Computed values of density, volume per atom and density of states near the Fermi level for crystals that contain niobium

Calculations with PBEsol in VASP 6.6.1 gave the density, volume per atom and density of states near the Fermi level of 9 crystals that contain niobium, which are collected in this table. The mean atomic mass was taken from the formula and was not calculated.

| crystal | structure | density (g/cm³) | volume per atom (Å³) | mean atomic mass (u) | DOS within 0.2 eV of the Fermi level (states/eV per atom) |
|---|---|---|---|---|---|
| TiNbVN3 | Imm2 | 6.835 | 9.5 | 39.0 | 0.554 |
| Nb4VC5 | R-3m | 7.584 | 10.6 | 48.3 | 0.423 |
| Li2NbOsN6 | R-3 | 5.424 | 11.7 | 38.1 | 0.593 |
| Nb2Co3Ru3 | P-4m2 | 10.662 | 13.0 | 83.2 | 1.081 |
| Nb3Ni4 | I4/mmm | 9.002 | 13.5 | 73.4 | 0.703 |
| TiNbGe4 | F222 | 7.611 | 15.7 | 71.9 | 0.345 |
| NbMo | Cmmm | 9.642 | 16.3 | 94.4 | 0.603 |
| Nb2Pd | P4/nmm | 9.768 | 16.6 | 97.4 | 0.823 |
| Nb7Mo | Pm-3 | 8.837 | 17.5 | 93.3 | 1.349 |

Of the crystals in the table, Nb7Mo had the largest volume per atom, at 17.5 Å³, and TiNbVN3 the smallest, at 9.5 Å³. The mean atomic mass tended to follow the volume per atom. Crystals whose volume per atom was larger generally showed a higher mean atomic mass. TiNbGe4 and Nb2Co3Ru3 went against this. With a volume per atom of 15.7 Å³, TiNbGe4 exceeded Nb2Co3Ru3, at 13.0 Å³, yet the mean atomic mass of TiNbGe4 was 71.9 u and thus lower than the 83.2 u of Nb2Co3Ru3.